### Crystals of three elements compared by minimum direct gaps

The table lists minimum direct gaps for 8 crystals of three elements, calculated with B3LYP in VASP. All crystal structures had been relaxed with LDA before these calculations. Unlike the other columns, the mean atomic mass is fixed by the formula alone.

```
crystal  structure  minimum direct gap (eV)  mean atomic mass (u)
ScAlN2       P-6m2                     3.66                 24.99
LiSbSe2         Cm                     0.75                 71.66
HfSi5N8        I-4                     5.43                 30.78
ZnHgSe2        R3m                     1.14                105.98
ZnHgS2         R3m                     1.86                 82.52
Si5GeN8        I-4                     5.96                 23.22
HgCdSe2      P-4m2                     1.02                117.74
TiSi7C8       P3m1                     2.93                 21.28
```

A higher mean atomic mass generally goes with a smaller minimum direct gap here, though not in every case. Not every pair fits. Although the mean atomic mass of HfSi5N8 is higher than that of TiSi7C8 (30.78 u, 21.28 u), its minimum direct gap, 5.43 eV, is larger than the 2.93 eV of TiSi7C8.

Averaged over the 3 crystals that contain nitrogen, the minimum direct gap is 5.02 eV, against 1.54 eV for the rest. Of all entries, Si5GeN8 reaches the largest minimum direct gap, 5.96 eV, while LiSbSe2 has the smallest minimum direct gap, 0.75 eV.